**A table of band gap and lattice parameter a for crystals of space group Pn-3m that contain oxygen**

For this table we took 16 crystals of space group Pn-3m that contain oxygen and ran r2SCAN calculations in VASP to get their band gap and lattice parameter a. Mean atomic mass was taken straight from the formula rather than from the calculations.

```json
[
  {"crystal": "Li2O", "band gap (eV)": 3.3, "a (Å)": 4.1460, "mean atomic mass (u)": 9.96},
  {"crystal": "LiAg3O2", "band gap (eV)": 0.0, "a (Å)": 5.5741, "mean atomic mass (u)": 60.42},
  {"crystal": "LiCu3O2", "band gap (eV)": 0.0, "a (Å)": 5.0147, "mean atomic mass (u)": 38.26},
  {"crystal": "In2O", "band gap (eV)": 0.0, "a (Å)": 5.0333, "mean atomic mass (u)": 81.88},
  {"crystal": "Ag2O", "band gap (eV)": 0.2, "a (Å)": 4.7540, "mean atomic mass (u)": 77.25},
  {"crystal": "Hg2O", "band gap (eV)": 0.0, "a (Å)": 5.1921, "mean atomic mass (u)": 139.06},
  {"crystal": "Li2O3", "band gap (eV)": 0.0, "a (Å)": 4.4214, "mean atomic mass (u)": 12.38},
  {"crystal": "Ag2O3", "band gap (eV)": 0.0, "a (Å)": 5.0219, "mean atomic mass (u)": 52.75},
  {"crystal": "Na3LiO2", "band gap (eV)": 3.2, "a (Å)": 5.3277, "mean atomic mass (u)": 17.98},
  {"crystal": "K3LiO2", "band gap (eV)": 2.1, "a (Å)": 6.1314, "mean atomic mass (u)": 26.04},
  {"crystal": "Cu2O3", "band gap (eV)": 0.0, "a (Å)": 4.6446, "mean atomic mass (u)": 35.02},
  {"crystal": "Cu2O", "band gap (eV)": 0.8, "a (Å)": 4.2570, "mean atomic mass (u)": 47.70},
  {"crystal": "Na2O", "band gap (eV)": 1.0, "a (Å)": 4.9873, "mean atomic mass (u)": 20.66},
  {"crystal": "Y2O3", "band gap (eV)": 0.0, "a (Å)": 5.3201, "mean atomic mass (u)": 45.16},
  {"crystal": "Au2O", "band gap (eV)": 0.2, "a (Å)": 4.7324, "mean atomic mass (u)": 136.65},
  {"crystal": "Rb3LiO2", "band gap (eV)": 1.5, "a (Å)": 6.4961, "mean atomic mass (u)": 49.22}
]
```

Between lattice parameter a and mean atomic mass we found no clear relation in this table. Going down the group in the series Na3LiO2 5.3277 Å, K3LiO2 6.1314 Å, Rb3LiO2 6.4961 Å, the lattice parameter a rose at every step.